This table holds minimum direct gap, shear modulus and Poisson's ratio for 9 crystals that contain selenium. The values come from r2SCAN+rVV10 calculations run in the unnamed plane-wave code.

| crystal | minimum direct gap (eV) | shear modulus (GPa) | Poisson's ratio |
|---|---|---|---|
| WMoSe2S2 (P-6m2) | 1.17 | 39 | 0.2134 |
| WMoSe4 (P-6m2) | 1.36 | 36 | 0.2109 |
| Pb3TeSeS (P3m1) | 0.74 | 30 | 0.2622 |
| TaCu3Se4 (P-43m) | 2.17 | 26 | 0.2410 |
| Sc2Te2Se (R-3m) | 1.28 | 22 | 0.2207 |
| Bi2Te2Se (R-3m) | 0.51 | 19 | 0.2444 |
| In2SeS (P-3m1) | 1.03 | 16 | 0.2708 |
| HgSe (P3_221) | 1.09 | 14 | 0.2667 |
| Cd2TeSe (P3m1) | 0.64 | 13 | 0.3706 |

Of all entries, WMoSe2S2 has the highest shear modulus (39 GPa) and Cd2TeSe the lowest shear modulus (13 GPa). In most pairs, the crystal with the higher Poisson's ratio has the lower shear modulus. An exception appears with Pb3TeSeS (Poisson's ratio 0.2622, shear modulus 30 GPa) and Sc2Te2Se (Poisson's ratio 0.2207, shear modulus 22 GPa): the crystal with the higher Poisson's ratio, Pb3TeSeS, has the higher shear modulus. The Poisson's ratio hardly differs between Pb3TeSeS and HgSe, at 0.2622 and 0.2667, while the shear modulus is 30 GPa for Pb3TeSeS and 14 GPa for HgSe.